Crystals that contain caesium: longitudinal speed of sound, Poisson's ratio, volume per atom and bulk modulus

The table lists the longitudinal speed of sound, Poisson's ratio, volume per atom and bulk modulus of 18 crystals that contain caesium, calculated with PET-MAD-S 1.6 in UPET.

| crystal | structure | longitudinal speed of sound (km/s) | Poisson's ratio | volume per atom (Å³) | bulk modulus (GPa) |
|---|---|---|---|---|---|
| CsPbI3 | cubic perovskite | 2.312 | 0.30 | 51.139 | 15.5 |
| Cs2LiBi | Cmcm | 2.049 | 0.25 | 46.183 | 10.1 |
| CsTlBr2 | P-3m1 | 2.152 | 0.34 | 42.543 | 15.1 |
| Cs4Ca4SbAs2P | I4mm | 3.168 | 0.26 | 38.170 | 20.4 |
| Cs2TeICl5 | I4mm | 2.284 | 0.27 | 35.432 | 11.0 |
| CsKSe3 | Cmc2_1 | 2.643 | 0.25 | 34.947 | 15.1 |
| Cs2Rb2Se3S3 | Cm | 2.663 | 0.26 | 34.547 | 14.9 |
| Cs2SnBr3Cl3 | R-3m | 2.225 | 0.28 | 34.426 | 11.4 |
| Cs2WCl6 | Fm-3m | 2.375 | 0.25 | 29.808 | 12.9 |
| CsCdCl3 | cubic perovskite | 3.744 | 0.29 | 29.021 | 33.8 |
| CsRbSCl6 | P4_2/mmc | 2.806 | 0.24 | 28.837 | 12.7 |
| Cs2NaAlCl6 | Fm-3m | 3.644 | 0.24 | 27.244 | 23.3 |
| Cs3RbF4 | Pm-3m | 3.039 | 0.29 | 26.148 | 25.1 |
| CsRbZrF6 | P3m1 | 3.276 | 0.29 | 18.469 | 27.5 |
| CsRbHfF6 | P3m1 | 2.958 | 0.29 | 18.280 | 27.4 |
| CsRbSnF6 | P3m1 | 3.178 | 0.28 | 18.048 | 27.6 |
| Cs3BiAs2F18 | P-3 | 2.479 | 0.28 | 17.747 | 15.6 |
| CsZnF3 | cubic perovskite | 4.663 | 0.30 | 14.963 | 75.9 |

In most cases, a crystal with a higher longitudinal speed of sound has a smaller volume per atom. CsCdCl3 goes against this: its longitudinal speed of sound is higher than that of Cs3BiAs2F18 (3.744 km/s against 2.479 km/s), yet its volume per atom is larger (29.021 Å³ against 17.747 Å³).

Some of these crystals exist only on paper, and calculations like these cannot tell whether all of them can be made.